This table holds calculated values for 7 molybdenum-doped crystals. It gives their change in volume per atom, distance to the site's neighbours and maximum atomic spin moment. PBEsol in the unnamed code was used.

| crystal | crystal structure | defect | change in volume (%) | mean distance to neighbours (Å) | max. spin moment of an atom (μB) |
|---|---|---|---|---|---|
| Nb2Cu3O8 | P-1 | Mo-doped, cell of 26 atoms | -0.80 | 1.9542 | 0.57 |
| Ba2LaTaO6 | R-3 | Mo-doped, cell of 40 atoms | -0.52 | 1.9711 | 0.52 |
| Al2O3 | R-3c | Mo-doped, cell of 40 atoms | 2.52 | 2.0626 | 1.78 |
| Cu2ZnSnS4 | I-4 | Mo-doped, cell of 40 atoms | -1.13 | 2.3023 | 1.13 |
| SnS2 | Fd-3m | Mo-doped, cell of 48 atoms | -0.31 | 2.4313 | 1.13 |
| Mn2CoNi9 | P4/mmm | Mo-doped, cell of 48 atoms | 0.47 | 2.4911 | 3.26 |
| Fe2Co3Ni3 | P-4m2 | Mo-doped, cell of 32 atoms | 0.74 | 2.4937 | 2.72 |

The maximum atomic spin moment and the distance to the site's neighbours tend to rise together. A larger maximum atomic spin moment mostly goes with a larger distance to the site's neighbours. Mo-doped Al2O3 is an exception. Its maximum atomic spin moment is larger than that of Mo-doped SnS2 (1.78 μB against 1.13 μB). But its distance to the site's neighbours is smaller: 2.0626 Å against 2.4313 Å. The largest value of the distance to the site's neighbours is 2.4937 Å, for Mo-doped Fe2Co3Ni3. The smallest is 1.9542 Å, for Mo-doped Nb2Cu3O8. The mean distance to the site's neighbours is 1.9960 Å for the crystals that contain oxygen. There are 3 of them. The mean for all other crystals is 2.4296 Å.